The density and volume per atom of crystals of two elements

Calculations with PBE in the unnamed plane-wave code give the density and volume per atom of the 8 crystals of two elements listed below. Mean atomic masses are given by the formula of each crystal and are not results of the calculations.

| crystal | density (g/cm³) | volume per atom (Å³) | mean atomic mass (u) |
|---|---|---|---|
| TiPt3 (Cu3Au type) | 17.1 | 15.4 | 158.3 |
| BeRe2 (Pnnm) | 16.3 | 12.9 | 127.1 |
| Cu5Sn (P-6m2) | 8.2 | 14.7 | 72.7 |
| Ga2As (P-6m2) | 5.3 | 22.3 | 71.5 |
| B3As5 (Immm) | 4.9 | 17.3 | 50.9 |
| Ba8H (F-43m) | 3.5 | 57.7 | 122.2 |
| Mg2O (P-4m2) | 2.2 | 16.4 | 21.5 |
| MgH (NiAs type) | 1.8 | 11.5 | 12.7 |

As a rule, though not without exceptions, a higher density goes with a higher mean atomic mass in this table. The tendency does not hold for Ga2As and Ba8H. The density of Ga2As is higher (5.3 g/cm³ against 3.5 g/cm³), but its mean atomic mass is lower (71.5 u against 122.2 u). For Ba8H the mean atomic mass is larger than for Ga2As, but the volume per atom is larger still, 57.7 Å³ against 22.3 Å³. Density being mean atomic mass over volume per atom, Ba8H ends up the less dense crystal. TiPt3 has the highest density in the table, 17.1 g/cm³, and MgH has the lowest, at 1.8 g/cm³.

Compared with measurement, PBE usually overestimates volumes slightly and therefore underestimates densities slightly.